The table below lists the distance to the site's neighbours, change in volume per atom and substitution energy of 10 nitrogen-doped crystals that contain oxygen, all calculated with PBEsol in the unnamed code.

```
crystal     crystal structure                     defect  mean distance to neighbours (Å)  change in volume (%)  substitution energy (eV)
La3GaO                  Pm-3m  N-doped, cell of 35 atoms                           2.4582                   0.5                     2.666
Mg2CdO3                 P-3m1  N-doped, cell of 24 atoms                           2.2311                   0.7                     5.056
HfO2                     Pbca  N-doped, cell of 48 atoms                           2.1939                   0.3                     5.480
LiInO                  P4/mmm  N-doped, cell of 24 atoms                           2.1709                   0.9                     4.291
LiTi2O4                  Imm2  N-doped, cell of 35 atoms                           1.9716                   0.9                     2.629
Ba2NaTa3O9              P-3m1  N-doped, cell of 30 atoms                           1.9468                   0.3                     2.525
ZnCoPt2O4                P2/m  N-doped, cell of 32 atoms                           1.9304                   0.0                     2.646
NbVO5                      Cc  N-doped, cell of 28 atoms                           1.9064                   0.6                     4.924
La2Si2O7               P2_1/m  N-doped, cell of 44 atoms                           1.7143                   0.9                     5.601
Ba2LaRuO6                 R-3  N-doped, cell of 30 atoms                           1.6873                   0.3                     3.617
```

Across these entries, the distance to the site's neighbours does not follow the change in volume per atom in any recognizable way. Among the entries, N-doped La3GaO has the largest distance to the site's neighbours at 2.4582 Å, while N-doped Ba2LaRuO6 has the smallest, at 1.6873 Å.

Only neutral defects are treated, and the energies assume that atoms are exchanged with the pure elements.